# Calculated outward shift of the neighbours and maximum shift of a host atom of iron vacancies

The following table gives calculated values for the outward shift of the neighbours and maximum shift of a host atom of 10 iron vacancies. All values come from MEAM calculations performed in LAMMPS.

```
crystal,crystal structure,defect,mean outward shift of neighbours (Å),max. shift of a host atom (Å)
Fe3Co2,I4/mmm,"Fe vacancy (next to 4 Co and 4 Fe), cell of 24 atoms",-0.154,0.172
Al3Fe5,Im-3m,"Fe vacancy (next to 8 Fe), cell of 31 atoms",-0.114,0.114
MnFe2Ni5,C222,"Fe vacancy, cell of 31 atoms",-0.018,0.085
FeCo,C2/m,"Fe vacancy (next to 4 Co and 4 Fe), cell of 23 atoms",-0.074,0.084
Fe5Co3,Im-3m,"Fe vacancy (next to 8 Fe), cell of 31 atoms",-0.077,0.077
AlFe3,Cu3Au type,"Fe vacancy, cell of 31 atoms",-0.040,0.071
Fe7Pt,Im-3m,"Fe vacancy (next to 6 Fe and 2 Pt), cell of 31 atoms",-0.065,0.069
Fe2Ni3,R-3m,"Fe vacancy, cell of 34 atoms",-0.016,0.025
FePd,R-3m,"Fe vacancy, cell of 31 atoms",-0.001,0.020
FePt,R-3m,"Fe vacancy, cell of 31 atoms",0.002,0.011
```

The outward shift of the neighbours ranges from -0.154 Å for the Fe vacancy in Fe3Co2 to 0.002 Å for the Fe vacancy in FePt. As a rule, those crystals whose outward shift of the neighbours is larger have a maximum shift of a host atom that is smaller.

Not every pair follows the trend. The Fe vacancy in MnFe2Ni5, whose outward shift of the neighbours is larger than that of the Fe vacancy in Fe5Co3 (-0.018 Å versus -0.077 Å), has a maximum shift of a host atom of 0.085 Å, which is larger than the 0.077 Å found for the Fe vacancy in Fe5Co3. Averaged over the 3 crystals that contain cobalt, the outward shift of the neighbours is -0.102 Å. For the remaining crystals the average is -0.036 Å.